Distance to the site's neighbours, substitution energy and change in volume per atom of lead-doped crystals

We run r2SCAN calculations in the unnamed plane-wave code on 11 lead-doped crystals and collect their distance to the site's neighbours, substitution energy and change in volume per atom in the table below.

| crystal | crystal structure | defect | mean distance to neighbours (Å) | substitution energy (eV) | change in volume (%) |
|---|---|---|---|---|---|
| Ti2O3 | R-3c | Pb-doped, cell of 40 atoms | 2.403 | 5.8 | 3.0 |
| AlGaIn2O6 | P-6m2 | Pb-doped, cell of 30 atoms | 2.329 | 3.0 | 2.1 |
| Sc2AlInO6 | R3 | Pb-doped, cell of 40 atoms | 2.290 | 7.0 | 4.3 |
| Cu5Au3Sn8 | P2/m | Pb-doped, cell of 32 atoms | 2.870 | 0.2 | 0.7 |
| Cu3PSe4 | Pmn2_1 | Pb-doped, cell of 32 atoms | 2.925 | 0.8 | 4.5 |
| BaCaTi2O6 | Amm2 | Pb-doped, cell of 40 atoms | 2.836 | 4.3 | -0.5 |
| NaTiO2 | R3m | Pb-doped, cell of 28 atoms | 2.418 | 5.6 | 8.6 |
| Ti3AlC | Pm-3m | Pb-doped, cell of 40 atoms | 3.015 | 0.7 | 0.8 |
| GaPt5P | P4/mmm | Pb-doped, cell of 28 atoms | 2.886 | 1.8 | 2.2 |
| GaInBiAs | R3m | Pb-doped, cell of 28 atoms | 2.881 | 1.1 | 1.7 |
| GaP | wurtzite | Pb-doped, cell of 36 atoms | 2.645 | 2.5 | 2.5 |

- Of all these crystals, Pb-doped Cu5Au3Sn8 shows the lowest substitution energy at 0.2 eV, while Pb-doped Sc2AlInO6 reaches 7.0 eV, the highest substitution energy here.
- When the substitution energy goes up, the distance to the site's neighbours mostly goes down.
- Compare Pb-doped Cu3PSe4 with Pb-doped Cu5Au3Sn8. With 0.8 eV against 0.2 eV, Pb-doped Cu3PSe4 has the higher substitution energy, yet its distance to the site's neighbours of 2.925 Å comes out larger than the 2.870 Å we find for Pb-doped Cu5Au3Sn8.
- We also see it for Pb-doped NaTiO2 compared with Pb-doped AlGaIn2O6: Pb-doped NaTiO2 has the higher substitution energy, 5.6 eV to 3.0 eV, while its distance to the site's neighbours of 2.418 Å is larger than the 2.329 Å we get for Pb-doped AlGaIn2O6.
- We get a mean substitution energy of 5.1 eV for the 5 crystals that contain oxygen and 1.2 eV for all the others.

The defects are neutral, and their energies are for atoms exchanged with the pure elements.